The volume per atom and minimum direct gap of 13 crystals that contain copper were computed with tblite, using GFN1-xTB, and are shown in the following table. The mean atomic mass column needs no calculation, since it follows from the formula alone.

| crystal | structure | volume per atom (Å³) | mean atomic mass (u) | minimum direct gap (eV) |
|---|---|---|---|---|
| CuCl | CsCl type | 15.65 | 49.50 | 1.073 |
| CuCl | rock salt | 16.74 | 49.50 | 1.769 |
| Cu4BrCl3 | P4/mmm | 16.60 | 55.05 | 0.447 |
| CuAgCl2 | P3m1 | 23.70 | 60.58 | 1.690 |
| Cu5AuCl6 | R3 | 21.88 | 60.62 | 0.978 |
| Cu5Br4F | I4/mmm | 19.58 | 65.63 | 0.821 |
| CuBr | P6_3/mmc | 22.55 | 71.72 | 1.003 |
| CuBr | zinc blende | 24.50 | 71.72 | 2.183 |
| CuBr | rock salt | 19.92 | 71.72 | 1.854 |
| Cu2ICl | Pmc2_1 | 25.08 | 72.36 | 2.139 |
| CuAgBr2 | R3m | 27.72 | 82.81 | 2.131 |
| CuAg3I4 | P-43m | 34.26 | 111.84 | 2.650 |
| Cu2HgI4 | P-42m | 34.03 | 119.33 | 2.672 |

Of the crystals in the table, Cu2HgI4 has the largest minimum direct gap (2.672 eV) and Cu4BrCl3 the smallest (0.447 eV). As a rule, the minimum direct gap is larger where the volume per atom is larger, though the rule is not strict. One exception is Cu5AuCl6. Its volume per atom is larger than that of CuCl (rock salt) (21.88 Å³ against 16.74 Å³), and still its minimum direct gap, at 0.978 eV, is smaller than that of CuCl (rock salt), at 1.769 eV. Cu5Br4F and CuCl (CsCl type) form a further exception. Of the two, Cu5Br4F has the larger volume per atom, 19.58 Å³ versus 15.65 Å³ for CuCl (CsCl type). Its minimum direct gap, however, is smaller: 0.821 eV for Cu5Br4F and 1.073 eV for CuCl (CsCl type). The mean minimum direct gap is 2.487 eV for the 3 crystals that contain iodine and 1.395 eV for all others.